Calculations with PET-OMAD-S in UPET 0.3.1 give the lattice thermal conductivity at 300 K, bulk modulus and minimum optical phonon frequency of the 7 crystals of two elements listed here.

| crystal | structure | lattice thermal conductivity at 300 K (W/(m K)) | bulk modulus (GPa) | min. optical phonon at Γ (cm⁻¹) |
|---|---|---|---|---|
| SiS2 | I-42d | 8.7 | 24 | 112.54 |
| Li2S | antifluorite | 11.7 | 38 | 331.20 |
| CdSe | wurtzite | 7.7 | 51 | 31.75 |
| InP | P4_2/mnm | 21.0 | 60 | 22.21 |
| CdS | wurtzite | 14.7 | 60 | 41.04 |
| OsAs2 | Pnnm | 24.1 | 161 | 115.90 |
| AlN | R3m | 216.2 | 195 | 132.26 |

There is a tendency for a higher bulk modulus to go with a higher lattice thermal conductivity at 300 K. CdSe and SiS2 go against this tendency. The bulk modulus of CdSe is higher (51 GPa against 24 GPa), while its lattice thermal conductivity at 300 K is lower: 7.7 W/(m K) against 8.7 W/(m K).

The bulk modulus ranges from 24 GPa for SiS2 to 195 GPa for AlN. On average, the bulk modulus is 41 GPa for the 3 crystals that contain sulfur and 117 GPa for the rest.